This section records the minimum direct gap, ionisation energy and surface energy calculated for 15 films with (11-20) faces. All values came from PBE calculations carried out in GPAW 26.7.0 with local orbitals.

```
crystal           crystal structure    film  minimum direct gap (eV)  ionisation energy (eV)  surface energy (J/m²)
BP(11-20)                      R-3m   6.4 Å                      0.7                   5.077                   1.94
AgSbTeSe(11-20)                P3m1   8.5 Å                      0.9                   5.100                   0.28
GaInSb2(11-20)                 P3m1   6.8 Å                      1.0                   4.750                   0.36
GaSb(11-20)                wurtzite   6.6 Å                      1.0                   4.783                   0.42
GeSnTeS(11-20)                  R3m   8.3 Å                      1.1                   4.683                   0.26
SnPb2SeS2(11-20)               P3m1   8.5 Å                      1.3                   4.266                   0.31
AlInSbP(11-20)                 P3m1   8.5 Å                      1.3                   4.729                   0.26
HgCdSe2(11-20)                 P3m1   6.6 Å                      1.4                   5.678                   0.25
Cd3Te2Se(11-20)                P3m1   6.9 Å                      1.5                   5.385                   0.30
AlInAsP(11-20)                  R3m   8.2 Å                      1.5                   5.206                   0.56
GaAs(11-20)                wurtzite   4.1 Å                      1.9                   5.365                   0.44
MgZnO2(11-20)                  P3m1   6.6 Å                      2.2                   5.887                   1.28
CdMoSnO6(11-20)                P312   5.3 Å                      2.4                   7.454                   0.79
MgCdSeS(11-20)                 P3m1   4.2 Å                      2.9                   6.290                   0.37
Mg2SeS(11-20)                  P3m1  12.5 Å                      2.9                   6.416                   0.49
```

A mean minimum direct gap of 2.7 eV was found for the 3 crystals that contain magnesium, against 1.3 eV for the rest. A higher ionisation energy was usually found in the crystals whose minimum direct gap was larger. Compared with BP(11-20), SnPb2SeS2(11-20) had a larger minimum direct gap, 1.3 eV against 0.7 eV, and yet a lower ionisation energy, 4.266 eV against 5.077 eV, contrary to the tendency.